Formation energy, lattice parameter a and density across crystals of space group Im-3m

The table lists the formation energy, lattice parameter a and density of 9 crystals of space group Im-3m, calculated with LDA in GPAW 26.7.0.

```
crystal   formation energy (eV/atom)  a (Å)  density (g/cm³)
Mn4Hg3Pd                      0.3746   6.26             12.5
NbAu7                         0.1670   6.47             18.0
Nb3Au5                        0.1340   6.50             15.3
Ta3Mo5                       -0.1620   6.31             13.5
Pt3Si7                       -0.2367   8.52              8.4
Ga7Pt3                       -0.5606   8.70             10.8
Al4Co3Os                     -0.5876   5.71              8.5
Al4Ni3Pt                     -0.7368   5.80              8.2
Al4NiPt3                     -0.8598   6.00             11.6
```

In most pairs of crystals, the one with the higher density also has the higher formation energy. Al4NiPt3 breaks the pattern relative to Pt3Si7. Its density is higher (11.6 g/cm³ against 8.4 g/cm³), and still its formation energy is lower (-0.8598 eV/atom against -0.2367 eV/atom). A further counterexample comes from Nb3Au5 and Mn4Hg3Pd. The density of Nb3Au5 (15.3 g/cm³) exceeds that of Mn4Hg3Pd (12.5 g/cm³), yet Nb3Au5 has a formation energy of 0.1340 eV/atom, which is lower than the 0.3746 eV/atom of Mn4Hg3Pd.